**Mean nearest-neighbour distance, surface energy and work function of films that contain titanium, calculated values**

The following table gives mean nearest-neighbour distance, surface energy and work function for 13 films that contain titanium. The values were obtained from PBEsol calculations performed with VASP 6.6.1.

| crystal | crystal structure | film | mean nearest-neighbour distance (Å) | surface energy (J/m²) | work function (eV) |
|---|---|---|---|---|---|
| Ti8CN3(100) | Cmmm | 10.4 Å | 2.0389 | 2.628 | 3.5 |
| Ti2Pt2SiGe(11-20) | R3m | 4.2 Å | 2.4324 | 2.090 | 4.2 |
| Ti2SiGe3(100) | C2 | 6.4 Å | 2.5644 | 1.710 | 4.3 |
| ZrTiSi4(010) | Amm2 | 3.6 Å | 2.4369 | 2.234 | 4.4 |
| TiW4(100) | C2/m | 6.4 Å | 2.5867 | 3.800 | 4.4 |
| TiNbSi4(001) | C2/m | 21.5 Å | 2.4821 | 1.731 | 4.5 |
| TiAl2Cu(100) | Pmn2_1 | 6.2 Å | 2.5639 | 1.725 | 4.5 |
| TiNiGe(010) | Pnma | 7.4 Å | 2.3778 | 2.461 | 4.5 |
| Ti2CuAu(110) | P4mm | 9.0 Å | 2.5907 | 1.851 | 4.5 |
| TiPdSi2(110) | Pmc2_1 | 8.8 Å | 2.4537 | 1.233 | 4.5 |
| Ti2O3(100) | Pnma | 7.8 Å | 1.9807 | 1.075 | 4.6 |
| TiNbRu2(110) | P4/mmm | 6.5 Å | 2.6226 | 2.570 | 4.6 |
| TiMoP2(010) | Imm2 | 8.2 Å | 2.4041 | 2.775 | 4.6 |

The surface energy and the work function of these crystals do not appear to be related in any systematic way. The surface energy ranges from 1.075 J/m² for Ti2O3(100) to 3.800 J/m² for TiW4(100).